# Young's modulus, lattice parameter a and elastic constant C12 of crystals of space group P-42m

The Young's modulus, lattice parameter a and elastic constant C12 given below for 12 crystals of space group P-42m were obtained from GFN1-xTB calculations performed with tblite. The mean atomic mass requires no calculation, being determined by the composition of each crystal.

```
crystal     Young's modulus (GPa)  mean atomic mass (u)  a (Å)  C12 (GPa)
Sc2Ga5InN8                    106                    42   4.56         81
Al4SbAsP2                      63                    46   5.63         50
Ga4SbAsP2                      77                    67   5.80         50
Si14GeSn                      109                    37   5.66         61
GeSnC14                       567                    22   3.88        249
B4As2PN                       358                    30   4.46        104
B4SbAs2P                      272                    43   4.77         88
YGa6InN8                       95                    46   4.71         73
ScGa6InN8                     115                    43   4.70         79
Al4As2PN                       77                    38   5.34         59
Si6SnPb                        76                    62   5.82         58
ScIn6BN8                       95                    54   4.84         76
```

The 3 crystals that contain tin have a mean elastic constant C12 of 123 GPa, compared with 73 GPa for the remainder. There is a broad tendency for the elastic constant C12 to increase with the Young's modulus: entries with a higher Young's modulus mostly show a higher elastic constant C12. Si14GeSn and ScIn6BN8 depart from this trend: Si14GeSn has the higher Young's modulus (109 GPa against 95 GPa), yet its elastic constant C12 is lower (61 GPa against 76 GPa). The calculations say nothing about whether all of these crystals can be made. Some of them have so far been described only on paper.